### Calculated minimum direct gaps of crystals that contain indium

For 12 crystals that contain indium, the minimum direct gaps were calculated with PBE+D3(BJ) in CP2K 2026.2, and the results are collected in the following table. The structures used here had previously been relaxed with PBEsol. The mean atomic mass given in the table is not a result of the calculations but follows directly from the formula.

```
crystal     structure  mean atomic mass (u)  minimum direct gap (eV)
InGaZnO4          R3m                 44.85                    1.212
Al2GaInO6       P-3m1                 33.45                    2.878
AlGaInAs3        P3m1                 72.72                    0.175
In5As2P3        I-4m2                 81.69                    0.226
Ga3In2As4P      I-4m2                 76.95                    0.197
In2AsP          P-4m2                 83.88                    0.147
GaInN2            R3m                 53.14                    0.245
AlGaIn2N4        P3m1                 47.80                    0.666
AlGaInN3         P3m1                 42.26                    0.800
AlGaInP3         P3m1                 50.74                    1.217
In2SiGeO7          Cm                 40.21                    2.480
Ga3InP4          P3m1                 55.99                    0.896
```

The values of the minimum direct gap extend from 0.147 eV, obtained for In2AsP, up to 2.878 eV, obtained for Al2GaInO6. The minimum direct gap and the mean atomic mass are broadly related in the opposite sense, a larger minimum direct gap usually going with a lower mean atomic mass. An exception is provided by AlGaInP3 and AlGaInN3. The minimum direct gap is larger for AlGaInP3, at 1.217 eV compared with 0.800 eV, yet the mean atomic mass of AlGaInP3 is higher, at 50.74 u compared with 42.26 u. A further exception is provided by In5As2P3 and AlGaInAs3. The larger minimum direct gap is found for In5As2P3 (0.226 eV against 0.175 eV), yet its mean atomic mass of 81.69 u is higher than the 72.72 u obtained for AlGaInAs3. When one element is exchanged for its heavier homologue down the group, as in AlGaInN3 0.800 eV, AlGaInP3 1.217 eV, AlGaInAs3 0.175 eV, the minimum direct gap does not change in a single direction. The 3 crystals that contain oxygen have a mean minimum direct gap of 2.190 eV, while the mean for the remaining crystals is 0.508 eV.